# Single layers that contain sulfur: band gap and mean nearest-neighbour distance

Calculations with rSCAN, performed in GPAW, provide the band gap and mean nearest-neighbour distance of the 11 single layers that contain sulfur gathered in the following table.

| crystal | band gap (eV) | mean nearest-neighbour distance (Å) |
|---|---|---|
| GaAuSeS | 0.000 | 2.44 |
| Ga2SeS | 2.633 | 2.40 |
| PtSeS | 1.722 | 2.44 |
| Hf2Se3S | 1.035 | 2.61 |
| ZrSeS | 1.108 | 2.61 |
| Ge2Se3S | 0.212 | 2.48 |
| In2SeS | 2.043 | 2.58 |
| NbSeS | 0.000 | 2.51 |
| Sn2Se3S | 1.165 | 2.65 |
| SnSeS | 1.341 | 2.63 |
| NbMoS4 | 0.000 | 2.42 |

The mean nearest-neighbour distance does not follow the band gap in any recognizable way across these crystals.